Calculated volume per atom and lattice parameter c of crystals with the rutile structure

The volume per atom and lattice parameter c in this table belong to 10 crystals with the rutile structure and result from calculations with LDA in GPAW.

```
crystal  volume per atom (Å³)  c (Å)
SiSe2                    20.4   3.58
SiS2                     16.8   3.33
Na2O                     15.6   3.57
SnO2                     11.7   3.18
WO2                      10.6   2.65
RuO2                      9.9   3.06
MgH2                      9.7   2.97
Li2O                      9.3   3.05
GeO2                      9.2   2.87
SiO2                      7.8   2.68
```

As the lattice parameter c rises, the volume per atom tends to rise too. Li2O does not fit this tendency: its lattice parameter c is larger than that of WO2 (3.05 Å against 2.65 Å), yet its volume per atom is smaller, 9.3 Å³ against 10.6 Å³. Only one element changes in SiO2 7.8 Å³, GeO2 9.2 Å³, SnO2 11.7 Å³, moving down its group, and each step raises the volume per atom. Split the table into the 7 crystals that contain oxygen and the rest. The mean volume per atom is 10.6 Å³ in the first group and 15.6 Å³ in the second.